### Results for crystals of four elements: formation energy, mean nearest-neighbour distance and density

Values of formation energy, mean nearest-neighbour distance and density for 10 crystals of four elements are given below. They were calculated with the unnamed code at the PBEsol level. The mean atomic mass is not a calculated result. It follows from the formula.

```
crystal,structure,formation energy (eV/atom),mean atomic mass (u),mean nearest-neighbour distance (Å),density (g/cm³)
LiCuHBr,P3m1,-0.37,38,2.03,4.362
Cd2Co3Ni3N2,P4mm,-0.10,61,2.05,9.233
ZrTiPb2O6,I4/m,-2.44,65,2.11,8.320
LiVSO,P3m1,-1.59,26,2.14,3.995
Lu4TeSeC2,R3m,-0.50,116,2.37,7.921
Ga4SbAs2P,Cm,-0.25,73,2.42,5.162
HfTiWSi6,P2,-0.57,64,2.55,7.511
Sn4Te2SeS5,Cm,-0.33,81,2.64,5.183
Sc4PdPt3Sb4,P-43m,-1.16,113,2.72,8.991
CuPb3Te2Se2,Pm,-0.24,137,2.74,7.816
```

For Cd2Co3Ni3N2 the formation energy is -0.10 eV/atom, the highest value here. For ZrTiPb2O6 it is -2.44 eV/atom, the lowest value. Knowing the mean atomic mass of a crystal here says little about its formation energy. ZrTiPb2O6 and HfTiWSi6 have nearly the same mean atomic mass, 65 u and 64 u. Their formation energies differ clearly: -2.44 eV/atom against -0.57 eV/atom.